Density and density of states near the Fermi level computed for crystals that contain niobium

Below are density and density of states near the Fermi level of 19 crystals that contain niobium. All values were calculated in the unnamed code with r2SCAN+rVV10.

```json
[
  {"crystal": "NbWTeSe3", "structure": "P3m1", "density (g/cm³)": 7.830, "DOS within 0.2 eV of the Fermi level (states/eV per atom)": 0.54},
  {"crystal": "SrLaNb2O6", "structure": "I-42m", "density (g/cm³)": 6.468, "DOS within 0.2 eV of the Fermi level (states/eV per atom)": 0.35},
  {"crystal": "NbIr3", "structure": "Cu3Au type", "density (g/cm³)": 18.905, "DOS within 0.2 eV of the Fermi level (states/eV per atom)": 0.34},
  {"crystal": "NbWMo2", "structure": "Cmm2", "density (g/cm³)": 12.088, "DOS within 0.2 eV of the Fermi level (states/eV per atom)": 0.44},
  {"crystal": "NbReS4", "structure": "P-6m2", "density (g/cm³)": 6.059, "DOS within 0.2 eV of the Fermi level (states/eV per atom)": 0.57},
  {"crystal": "NbRu3", "structure": "P6_3/mmc", "density (g/cm³)": 11.414, "DOS within 0.2 eV of the Fermi level (states/eV per atom)": 1.29},
  {"crystal": "Ti5Nb", "structure": "P-62m", "density (g/cm³)": 5.295, "DOS within 0.2 eV of the Fermi level (states/eV per atom)": 1.35},
  {"crystal": "NbSn2S6", "structure": "P-3m1", "density (g/cm³)": 4.413, "DOS within 0.2 eV of the Fermi level (states/eV per atom)": 0.26},
  {"crystal": "NbN", "structure": "WC type", "density (g/cm³)": 8.216, "DOS within 0.2 eV of the Fermi level (states/eV per atom)": 0.08},
  {"crystal": "NbWS4", "structure": "P-6m2", "density (g/cm³)": 5.953, "DOS within 0.2 eV of the Fermi level (states/eV per atom)": 0.42},
  {"crystal": "NbWTe4", "structure": "P-6m2", "density (g/cm³)": 8.227, "DOS within 0.2 eV of the Fermi level (states/eV per atom)": 0.50},
  {"crystal": "NbWSe4", "structure": "P-6m2", "density (g/cm³)": 7.649, "DOS within 0.2 eV of the Fermi level (states/eV per atom)": 0.44},
  {"crystal": "Sr2HfNbO6", "structure": "P4/mmm", "density (g/cm³)": 6.690, "DOS within 0.2 eV of the Fermi level (states/eV per atom)": 0.24},
  {"crystal": "Nb2Co3Mo", "structure": "R-3m", "density (g/cm³)": 9.430, "DOS within 0.2 eV of the Fermi level (states/eV per atom)": 0.99},
  {"crystal": "Sr2NbSnO6", "structure": "P4/mmm", "density (g/cm³)": 6.049, "DOS within 0.2 eV of the Fermi level (states/eV per atom)": 0.35},
  {"crystal": "Hf3NbN4", "structure": "Pmmm", "density (g/cm³)": 12.545, "DOS within 0.2 eV of the Fermi level (states/eV per atom)": 0.31},
  {"crystal": "NbCo2", "structure": "cubic Laves", "density (g/cm³)": 9.493, "DOS within 0.2 eV of the Fermi level (states/eV per atom)": 1.46},
  {"crystal": "Nb2V2CN3", "structure": "Imm2", "density (g/cm³)": 7.213, "DOS within 0.2 eV of the Fermi level (states/eV per atom)": 0.49},
  {"crystal": "NbSi2", "structure": "P6_422", "density (g/cm³)": 5.695, "DOS within 0.2 eV of the Fermi level (states/eV per atom)": 0.35}
]
```

Of all entries, NbCo2 has the highest density of states near the Fermi level and NbN the lowest density of states near the Fermi level, at 1.46 states/eV per atom and 0.08 states/eV per atom. The density of states near the Fermi level does not follow the density in any clear way here. The series NbWS4 0.42 states/eV per atom, NbWSe4 0.44 states/eV per atom, NbWTe4 0.50 states/eV per atom changes one element down a group, and the density of states near the Fermi level grows with each step.